## A comparison of maximum shift of a host atom, density of states near the Fermi level and defect formation energy among silicon vacancies in crystals that contain carbon

Here we give the maximum shift of a host atom, density of states near the Fermi level and defect formation energy for 11 silicon vacancies in crystals that contain carbon. These are calculated values, obtained with PBEsol in Quantum ESPRESSO 7.5.

| crystal | crystal structure | defect | max. shift of a host atom (Å) | DOS within 0.4 eV of the Fermi level (states/eV per atom) | defect formation energy (eV) |
|---|---|---|---|---|---|
| Si2GeC | Pmm2 | Si vacancy (next to 2 C), cell of 31 atoms | 0.650 | 0.2 | 1.52 |
| Si5C | I-4m2 | Si vacancy (site 1 of 3), cell of 29 atoms | 0.526 | 0.1 | 0.52 |
| Si3C | P-4m2 | Si vacancy (next to 2 C), cell of 31 atoms | 0.521 | 0.2 | 0.75 |
| Si3Ge2C | I-4m2 | Si vacancy (next to 2 Ge and 2 Si), cell of 29 atoms | 0.521 | 0.1 | 0.89 |
| TiSiGeC | P3m1 | Si vacancy, cell of 35 atoms | 0.409 | 0.2 | 2.23 |
| TaSiC2 | P3m1 | Si vacancy (site 3 of 3), cell of 35 atoms | 0.373 | 0.3 | 5.09 |
| TaSi4C5 | P3m1 | Si vacancy (site 1 of 4), cell of 39 atoms | 0.275 | 0.2 | 6.76 |
| WMoSi2C4 | P3m1 | Si vacancy (site 2 of 2), cell of 31 atoms | 0.265 | 0.4 | 6.54 |
| NbSi2C3 | P3m1 | Si vacancy (site 2 of 2), cell of 23 atoms | 0.210 | 0.3 | 5.31 |
| Ti2SiC | Pmm2 | Si vacancy, +0.8% biaxial strain in the (001) plane, cell of 31 atoms | 0.150 | 0.7 | 2.10 |
| TaAlSiC | R3m | Si vacancy, cell of 27 atoms | 0.125 | 0.3 | 1.93 |

- The largest maximum shift of a host atom in the table, 0.650 Å, is found for the Si vacancy in Si2GeC. At the other end, the Si vacancy in TaAlSiC has the smallest maximum shift of a host atom, 0.125 Å.
- Where the density of states near the Fermi level is higher, the maximum shift of a host atom is usually smaller.
- The Si vacancy in Si2GeC goes against the trend when set beside the Si vacancy in Si3Ge2C. Its density of states near the Fermi level is higher, 0.2 states/eV per atom against 0.1 states/eV per atom, while its maximum shift of a host atom is larger, 0.650 Å against 0.521 Å.

The defects are neutral, and their energies are for atoms exchanged with the pure elements.